## Outward shift of the neighbours and maximum shift of a host atom calculated for point defects in crystals that contain antimony

Using VASP 6.6.1, the outward shift of the neighbours and maximum shift of a host atom were calculated at the r2SCAN level for 15 point defects in crystals that contain antimony, and the values are summarised in the following table.

| crystal | crystal structure | defect | mean outward shift of neighbours (Å) | max. shift of a host atom (Å) |
|---|---|---|---|---|
| TiCoSb | half-Heusler | Ti vacancy, cell of 23 atoms | 0.00 | 0.024 |
| LuScNi2Sb2 | R3m | Sc-on-Lu antisite, cell of 24 atoms | -0.04 | 0.042 |
| SrCuSb | P6_3/mmc | Cu vacancy, cell of 23 atoms | 0.00 | 0.043 |
| Ge2Sb2Se5 | – | Sb-on-Ge antisite, sheet, cell of 36 atoms | 0.06 | 0.157 |
| ThSbSe | P4/nmm | Sb vacancy, cell of 23 atoms | -0.08 | 0.204 |
| Hf2GaSb3 | P-4m2 | Sb-on-Hf antisite, cell of 24 atoms | 0.11 | 0.236 |
| AlGa3Sb2As2 | Pmm2 | Ga vacancy (site 2 of 4), cell of 31 atoms | -0.32 | 0.426 |
| Al2In4SbAs5 | Cm | As vacancy (site 4 of 5), cell of 35 atoms | -0.20 | 0.444 |
| LiMgSb | half-Heusler | Li vacancy, cell of 23 atoms | -0.23 | 0.534 |
| Al2Ga3Sb3As2 | R3m | Al vacancy (next to 3 As and 1 Sb), cell of 29 atoms | -0.16 | 0.573 |
| AlGaIn4Sb6 | Pm | Sb vacancy (next to 1 Al, 1 Ga and 2 In), cell of 23 atoms | -0.09 | 0.655 |
| AlGaIn2Sb4 | P-4m2 | Sb vacancy (next to 2 Ga and 2 In), cell of 31 atoms | -0.14 | 0.693 |
| GaSb3Te2Se4 | – | Sb vacancy (site 2 of 3), sheet, cell of 19 atoms | -0.21 | 0.803 |
| Al3Ga2Sb5 | Imm2 | Sb vacancy (next to 1 Al and 3 Ga), cell of 29 atoms | -0.32 | 0.822 |
| AlGaInSb3 | P3m1 | Sb vacancy (next to 3 Ga and 1 In), cell of 23 atoms | -0.28 | 1.186 |

The Sb vacancy in AlGaInSb3 shows the largest maximum shift of a host atom (1.186 Å) and the Ti vacancy in TiCoSb the smallest (0.024 Å). Crystals with a larger maximum shift of a host atom generally have a smaller outward shift of the neighbours. This tendency is not without exceptions. The Sb vacancy in AlGaIn2Sb4 has a larger maximum shift of a host atom than the Ga vacancy in AlGa3Sb2As2 (0.693 Å against 0.426 Å), yet its outward shift of the neighbours is larger (-0.14 Å against -0.32 Å). The Sb-on-Hf antisite in Hf2GaSb3 and the Sc-on-Lu antisite in LuScNi2Sb2 likewise run against the trend, since the Sb-on-Hf antisite in Hf2GaSb3 has the larger maximum shift of a host atom (0.236 Å against 0.042 Å) but a larger outward shift of the neighbours (0.11 Å against -0.04 Å). The mean maximum shift of a host atom is 0.674 Å for the 8 crystals that contain gallium and 0.207 Å for those that do not.